We calculated the mean nearest-neighbour distance, band gap and formation energy of 10 crystals of two elements with r2SCAN+rVV10 as implemented in the unnamed plane-wave code, and the values are collected in the table.

\begin{tabular}{lrrrr}
\hline
crystal & structure & mean nearest-neighbour distance (Å) & band gap (eV) & formation energy (eV/atom) \\
\hline
BaI2 & R-3m & 3.454 & 3.87 & -2.2694 \\
SbO2 & C2/c & 1.993 & 2.88 & -1.5699 \\
PbO & P6\_3mc & 2.244 & 1.83 & -1.1921 \\
ZnS & P6\_222 & 2.365 & 2.18 & -0.8586 \\
GaSe & P-6m2 & 2.445 & 1.42 & -0.6766 \\
TiSi & Cmmm & 2.634 & 0.00 & -0.5633 \\
FeSi & P2\_13 & 2.251 & 0.33 & -0.3042 \\
MoTe2 & R3m & 2.721 & 0.92 & -0.3023 \\
ZrNi5 & F-43m & 2.457 & 0.00 & -0.2905 \\
TaC & zinc blende & 2.080 & 0.00 & -0.2230 \\
\hline
\end{tabular}

On the whole, the formation energy and the band gap moved in opposite directions: crystals whose formation energy was higher mostly had a smaller band gap. The trend was broken by MoTe2 and TiSi: although the formation energy was higher for MoTe2 (-0.3023 eV/atom) than for TiSi (-0.5633 eV/atom), the band gap of MoTe2 was larger, at 0.92 eV against 0.00 eV.